Band gap, ionisation energy and electron affinity of films with (11-20) faces

The table below lists 18 films with (11-20) faces with their band gap, ionisation energy and electron affinity, all calculated with HSE03 in VASP. Before these calculations, the structures were relaxed with a different method, r2SCAN.

```json
[
  {"crystal": "Al3GaInP5(11-20)", "crystal structure": "R3m", "film": "5.9 Å", "band gap (eV)": 1.04, "ionisation energy (eV)": 5.878, "electron affinity (eV)": 4.837},
  {"crystal": "SnPb4Te3S2(11-20)", "crystal structure": "R-3m", "film": "4.4 Å", "band gap (eV)": 1.64, "ionisation energy (eV)": 5.013, "electron affinity (eV)": 3.369},
  {"crystal": "Ga5Sb2As2P(11-20)", "crystal structure": "R3m", "film": "8.2 Å", "band gap (eV)": 1.33, "ionisation energy (eV)": 5.113, "electron affinity (eV)": 3.787},
  {"crystal": "InSb(11-20)", "crystal structure": "wurtzite", "film": "9.2 Å", "band gap (eV)": 1.46, "ionisation energy (eV)": 5.056, "electron affinity (eV)": 3.593},
  {"crystal": "ScGaN2(11-20)", "crystal structure": "P3m1", "film": "10.1 Å", "band gap (eV)": 2.69, "ionisation energy (eV)": 4.810, "electron affinity (eV)": 2.119},
  {"crystal": "ZnHgTeSe(11-20)", "crystal structure": "P3m1", "film": "6.5 Å", "band gap (eV)": 1.95, "ionisation energy (eV)": 5.927, "electron affinity (eV)": 3.973},
  {"crystal": "SnPb4TeS4(11-20)", "crystal structure": "R3m", "film": "4.2 Å", "band gap (eV)": 1.75, "ionisation energy (eV)": 4.813, "electron affinity (eV)": 3.065},
  {"crystal": "Cd2PCl(11-20)", "crystal structure": "P3m1", "film": "8.6 Å", "band gap (eV)": 1.46, "ionisation energy (eV)": 5.604, "electron affinity (eV)": 4.144},
  {"crystal": "CdHgSeS(11-20)", "crystal structure": "R3m", "film": "8.5 Å", "band gap (eV)": 1.69, "ionisation energy (eV)": 6.087, "electron affinity (eV)": 4.393},
  {"crystal": "MgZnO2(11-20)", "crystal structure": "R3m", "film": "4.8 Å", "band gap (eV)": 3.31, "ionisation energy (eV)": 6.375, "electron affinity (eV)": 3.067},
  {"crystal": "Ge4SnTe4Se(11-20)", "crystal structure": "R3m", "film": "6.3 Å", "band gap (eV)": 0.91, "ionisation energy (eV)": 5.165, "electron affinity (eV)": 4.258},
  {"crystal": "AlGaIn3P5(11-20)", "crystal structure": "R3m", "film": "4.0 Å", "band gap (eV)": 2.47, "ionisation energy (eV)": 5.934, "electron affinity (eV)": 3.464},
  {"crystal": "Hg2TeSe(11-20)", "crystal structure": "R3m", "film": "9.1 Å", "band gap (eV)": 1.13, "ionisation energy (eV)": 5.459, "electron affinity (eV)": 4.334},
  {"crystal": "AlGaPN(11-20)", "crystal structure": "P3m1", "film": "3.5 Å", "band gap (eV)": 3.23, "ionisation energy (eV)": 6.082, "electron affinity (eV)": 2.847},
  {"crystal": "ScCuTe2(11-20)", "crystal structure": "P3m1", "film": "8.5 Å", "band gap (eV)": 1.60, "ionisation energy (eV)": 5.302, "electron affinity (eV)": 3.702},
  {"crystal": "Cd2HgTeS2(11-20)", "crystal structure": "P3m1", "film": "6.4 Å", "band gap (eV)": 1.95, "ionisation energy (eV)": 5.844, "electron affinity (eV)": 3.892},
  {"crystal": "GeC5(11-20)", "crystal structure": "P3m1", "film": "8.3 Å", "band gap (eV)": 0.98, "ionisation energy (eV)": 5.158, "electron affinity (eV)": 4.174},
  {"crystal": "Al2In3As5(11-20)", "crystal structure": "R3m", "film": "6.3 Å", "band gap (eV)": 0.88, "ionisation energy (eV)": 5.422, "electron affinity (eV)": 4.541}
]
```

There is a general tendency for the electron affinity to be smaller in crystals whose band gap is larger. Not every pair follows this. Although CdHgSeS(11-20) has a larger band gap than Ga5Sb2As2P(11-20) (1.69 eV against 1.33 eV), its electron affinity is larger (4.393 eV against 3.787 eV). ZnHgTeSe(11-20) and InSb(11-20) form a further exception. The band gap of ZnHgTeSe(11-20) is larger (1.95 eV against 1.46 eV for InSb(11-20)), while the electron affinity of ZnHgTeSe(11-20) is larger, with 3.973 eV against 3.593 eV. For the 4 crystals that contain selenium, the mean electron affinity comes to 4.239 eV. The remaining crystals average 3.614 eV.